## Crystals of space group Pm-3m and their computed maximum atomic spin moment, density of states near the Fermi level and degree of spin polarisation near the Fermi level

The table below lists maximum atomic spin moment, density of states near the Fermi level and degree of spin polarisation near the Fermi level for 6 crystals of space group Pm-3m, all calculated with TPSS in VASP. For the structures, we relied on a prior relaxation with PBEsol.

```
crystal,max. spin moment of an atom (μB),DOS within 0.2 eV of the Fermi level (states/eV per atom),degree of spin polarisation (%)
CdCo3O4,2.600,1.30,82.2
Fe3PdN,2.573,0.76,64.0
Pr3InN,2.012,2.81,80.1
CdNi3O4,1.634,0.18,72.5
MgCo3C,0.411,0.48,55.8
ZnCo3C,0.404,0.56,54.6
```

At one end of the maximum atomic spin moment range we find CdCo3O4 with 2.600 μB, and at the other end ZnCo3C with 0.404 μB. As a rule, crystals with a higher degree of spin polarisation near the Fermi level here also have a larger maximum atomic spin moment, though not every pair follows it.

The tendency does not hold for Pr3InN compared with Fe3PdN. Although the degree of spin polarisation near the Fermi level of Pr3InN is higher, at 80.1 % against 64.0 %, its maximum atomic spin moment of 2.012 μB is smaller than the 2.573 μB of Fe3PdN. A mean maximum atomic spin moment of 1.138 μB holds for the 3 crystals that contain cobalt, while the rest average 2.073 μB.